**Crystals that contain antimony: band gaps**

11 crystals that contain antimony were calculated with PBE+rVV10L in VASP 6.6.1. The table gives their band gaps. The calculations used structures previously relaxed with PBEsol. Mean atomic mass comes from the formula, not from the calculations.

| crystal | structure | mean atomic mass (u) | band gap (eV) |
|---|---|---|---|
| BaCdSbF | P4/nmm | 97.6 | 0.263 |
| Ge2Sb2Te5 | Cm | 114.1 | 0.000 |
| Ta3NbGe4Bi2Sb2 | I4mm | 132.3 | 0.000 |
| Cs2LiSbCl6 | P4/mmm | 60.7 | 1.004 |
| CoSbO4 | Imma | 40.8 | 1.077 |
| Ge2BiSbTeSe4 | Cm | 102.2 | 0.000 |
| Cs2NaSbCl6 | P4/mmm | 62.3 | 1.105 |
| InAlSb2 | F-43m | 96.3 | 0.538 |
| Ge2BiSbSe5 | Cm | 96.8 | 0.230 |
| Ta2Ge2BiSb | P4mm | 139.7 | 0.000 |
| TiGaSb | Fdd2 | 79.8 | 0.000 |

Crystals with a higher mean atomic mass mostly have a smaller band gap. BaCdSbF and TiGaSb go against this: BaCdSbF has the higher mean atomic mass (97.6 u against 79.8 u), yet its band gap is larger, 0.263 eV against 0.000 eV.